### Calculated defect formation energy and maximum gap near the Fermi level of point defects in crystals that contain oxygen

Listed here are defect formation energy and maximum gap near the Fermi level for 12 point defects in crystals that contain oxygen. They were obtained from calculations with VASP at the r2SCAN+D3(BJ) level.

| crystal | crystal structure | defect | defect formation energy (eV) | max. gap near the Fermi level (eV) |
|---|---|---|---|---|
| BaP2H4O4 | Ccce | Ba vacancy, cell of 43 atoms | 12.104 | 5.4 |
| LiHO | P4/nmm | Li vacancy, cell of 47 atoms | 5.551 | 5.0 |
| ZnCdH4O4 | P2/m | O vacancy (1-fold site), cell of 29 atoms | 3.520 | 3.2 |
| As3H5O10 | P-1 | H vacancy (site 1 of 3), cell of 35 atoms | 3.209 | 3.0 |
| CdH2O2 | P-3m1 | Cd vacancy, cell of 29 atoms | 6.260 | 2.3 |
| SbOF | Pnma | H interstitial, cell of 25 atoms | 1.552 | 2.1 |
| Bi2SeO5 | Aem2 | O vacancy (site 5 of 6), cell of 31 atoms | 2.649 | 2.0 |
| SnPbO3 | Cmcm | Sn vacancy, cell of 29 atoms | 8.122 | 1.8 |
| AgNO2 | Imm2 | Ag vacancy, cell of 31 atoms | 0.989 | 1.3 |
| MgSn3O4 | I4mm | Sn-on-Mg antisite, cell of 32 atoms | 2.178 | 1.3 |
| HgO | P3_121 | H interstitial, cell of 25 atoms | -0.069 | 0.9 |
| Al2CdSnO6 | P-3m1 | Li interstitial, cell of 31 atoms | -2.354 | 0.6 |

- There is a tendency for the defect formation energy to be higher in crystals whose maximum gap near the Fermi level is larger, with some exceptions.
- The tendency does not hold for the H vacancy in As3H5O10 compared with the Sn vacancy in SnPbO3. With a larger maximum gap near the Fermi level (3.0 eV, against 1.8 eV for the Sn vacancy in SnPbO3), the H vacancy in As3H5O10 has a lower defect formation energy, 3.209 eV against 8.122 eV.
- The same inconsistency appears for the O vacancy in ZnCdH4O4 relative to the Cd vacancy in CdH2O2. The O vacancy in ZnCdH4O4 has the larger maximum gap near the Fermi level (3.2 eV vs. 2.3 eV), whereas its defect formation energy is lower (3.520 eV vs. 6.260 eV).
- A mean maximum gap near the Fermi level of 3.8 eV is found for the 5 crystals that contain hydrogen, and one of 1.4 eV for the rest.